Each row of the table is one of 7 crystals that contain nickel, and the columns give the product of resistivity and mean free path, minimum optical phonon frequency and Fermi velocity. These numbers were not measured but calculated, with PBE in VASP.

```
crystal   structure  resistivity × mean free path (×10⁻¹⁶ Ω m²)  min. optical phonon at Γ (cm⁻¹)  mean Fermi velocity (×10⁵ m/s)
NiAg3        I4/mmm                                        10.8                              108                           5.553
NiAuSnBi       P3m1                                        11.3                               71                           7.065
NbAlNiCu       P4mm                                         6.9                              147                           4.357
NiAgSn2       P-3m1                                        10.9                               93                           7.527
AlCo2Ni        Pmmm                                         8.1                              161                           1.982
Ni2AgSn       F-43m                                         7.9                              123                           5.643
NiAuSnSb       P3m1                                        11.5                               71                           7.064
```

Among these crystals, the product of resistivity and mean free path is largest for NiAuSnSb, where it reaches 11.5 ×10⁻¹⁶ Ω m². It is smallest for NbAlNiCu, at 6.9 ×10⁻¹⁶ Ω m². In this table, a higher minimum optical phonon frequency mostly comes with a smaller product of resistivity and mean free path. We should read this as a tendency, since not every pair of crystals follows it. We can see an exception when we compare AlCo2Ni with NbAlNiCu. AlCo2Ni has the higher minimum optical phonon frequency (161 cm⁻¹ against 147 cm⁻¹), and yet its product of resistivity and mean free path of 8.1 ×10⁻¹⁶ Ω m² is larger than the 6.9 ×10⁻¹⁶ Ω m² of NbAlNiCu. It helps to compare groups. Among the 4 crystals that contain tin, the product of resistivity and mean free path averages 10.4 ×10⁻¹⁶ Ω m², whereas the remaining crystals average 8.6 ×10⁻¹⁶ Ω m².